### Reading a table of densities of states near the Fermi level for crystals that contain nitrogen

We calculated the densities of states near the Fermi level of 9 crystals that contain nitrogen with LDA, running the calculations in FLEUR. The table gathers the results. The geometry of each crystal comes from an earlier relaxation with PBEsol, a separate method. The mean atomic mass in the table is not a result of the calculations. It follows directly from the chemical formula.

\begin{tabular}{lrrr}
\hline
crystal & structure & DOS within 0.2 eV of the Fermi level (states/eV per atom) & mean atomic mass (u) \\
\hline
Ta2WCN2 & P3m1 & 0.123 & 97.63 \\
CaZn2SbN & Pmmm & 0.283 & 61.32 \\
HfTi2CN2 & Imm2 & 0.361 & 52.37 \\
TaNbN & Cm & 0.368 & 95.95 \\
Ti2MoCN2 & Imm2 & 0.412 & 38.62 \\
WMoN2 & Pmm2 & 0.514 & 76.95 \\
Zr2N & Pnnm & 0.534 & 65.48 \\
Au3IrN & Pm-3m & 0.661 & 159.43 \\
Cr3GaN & Pm-3m & 1.004 & 47.94 \\
\hline
\end{tabular}

Plotting mean atomic mass against density of states near the Fermi level for these crystals would give no clear trend. Of all the crystals listed, Cr3GaN has the highest density of states near the Fermi level and Ta2WCN2 the lowest density of states near the Fermi level, with 1.004 states/eV per atom and 0.123 states/eV per atom.